The values below were calculated, not measured. They cover bulk modulus, minimum optical phonon frequency, elastic constant C13 and lattice parameter a for 8 crystals of space group P3m1 and were obtained with LDA in VASP.

```
crystal	bulk modulus (GPa)	min. optical phonon at Γ (cm⁻¹)	C13 (GPa)	a (Å)
Al2InP3	83	64	46.01	3.94
Al3AsP2	85	76	45.30	3.90
Al6SbAs5	71	39	37.64	4.05
Mg3TeS2	51	43	34.63	4.13
SiGe	85	57	34.34	3.90
Mg3Te2Se	42	32	29.28	4.39
SnSeS	38	148	19.44	3.72
HfSeS	39	110	8.38	3.61
```

On the whole, a higher bulk modulus went with a higher elastic constant C13 in this table. Against this tendency, SiGe had a higher bulk modulus than Al6SbAs5 (85 GPa and 71 GPa) but a lower elastic constant C13 (34.34 GPa and 37.64 GPa). The elastic constant C13 ranged from 8.38 GPa for HfSeS to 46.01 GPa for Al2InP3. The 3 crystals that contain selenium had a mean elastic constant C13 of 19.03 GPa, the others one of 39.58 GPa.